Formation energy and mean nearest-neighbour distance across a set of crystals of space group R-3m

The workflow computed formation energy and mean nearest-neighbour distance for 9 crystals of space group R-3m. It used PBEsol as the method and VASP as the program. The results are collected in the following table. The mean atomic mass is not a calculated result. It follows directly from the chemical formula.

<table>
<tr><th>crystal</th><th>formation energy (eV/atom)</th><th>mean atomic mass (u)</th><th>mean nearest-neighbour distance (Å)</th></tr>
<tr><td>Zn4CdTe4Se</td><td>-0.2115</td><td>96</td><td>2.7932</td></tr>
<tr><td>Cd6As3P</td><td>0.1293</td><td>93</td><td>2.6815</td></tr>
<tr><td>Sc4Te2Se</td><td>-1.0798</td><td>73</td><td>2.8102</td></tr>
<tr><td>SrCd4S5</td><td>-0.8415</td><td>70</td><td>2.7370</td></tr>
<tr><td>InSbO2</td><td>-0.8177</td><td>67</td><td>2.4500</td></tr>
<tr><td>Zr2Ti3</td><td>0.1249</td><td>65</td><td>2.7632</td></tr>
<tr><td>ScHfC2</td><td>-0.6541</td><td>62</td><td>2.2983</td></tr>
<tr><td>Fe2CoNi2</td><td>0.0299</td><td>58</td><td>2.4606</td></tr>
<tr><td>Li2Cr3TeO8</td><td>-1.8515</td><td>30</td><td>1.9914</td></tr>
</table>

The mean nearest-neighbour distance ranges from 1.9914 Å for Li2Cr3TeO8 to 2.8102 Å for Sc4Te2Se. The mean atomic mass and the mean nearest-neighbour distance mostly rise together. Where the mean atomic mass is higher, the mean nearest-neighbour distance is usually larger too. Compare Cd6As3P with Zr2Ti3. The mean atomic mass is 93 u for Cd6As3P and 65 u for Zr2Ti3, so it is higher for Cd6As3P. The mean nearest-neighbour distance is 2.6815 Å for Cd6As3P and 2.7632 Å for Zr2Ti3, which is smaller for Cd6As3P.